### Calculated maximum gap near the Fermi level and distance to the site's neighbours of tellurium-doped crystals

The table below lists maximum gap near the Fermi level and distance to the site's neighbours for 10 tellurium-doped crystals, all calculated at the LDA level with GPAW.

```
crystal,crystal structure,defect,max. gap near the Fermi level (eV),mean distance to neighbours (Å)
CsKHI,P4mm,"Te-doped, cell of 32 atoms",2.833,3.397
GeP,–,"Te-doped, sheet, cell of 36 atoms",1.384,2.643
Li6VBr8,Fm-3m,"Te-doped, cell of 30 atoms",0.974,2.679
Al4AsP3,Amm2,"Te-doped, −1.2% biaxial strain in the (001) plane, cell of 32 atoms",0.967,2.623
Al3Ga4As7,Cm,"Te-doped, cell of 28 atoms",0.896,2.679
Ga4As3P,Amm2,"Te-doped, −1.5% biaxial strain in the (001) plane, cell of 32 atoms",0.674,2.634
AlIn2AsP2,P3m1,"Te-doped, cell of 24 atoms",0.650,2.792
Al2BiSb,R3m,"Te-doped, cell of 28 atoms",0.488,2.754
AlGaSbAs,P3m1,"Te-doped, −2% biaxial strain in the (0001) plane, cell of 36 atoms",0.405,2.647
CdSe,zinc blende,"Te-doped, cell of 32 atoms",0.394,2.733
```

Here, maximum gap near the Fermi level seems unrelated to distance to the site's neighbours. Similar distances to the site's neighbours do not mean similar maximum gaps near the Fermi level, as Te-doped GeP and Te-doped AlGaSbAs show with 2.643 Å and 2.647 Å against 1.384 eV and 0.405 eV.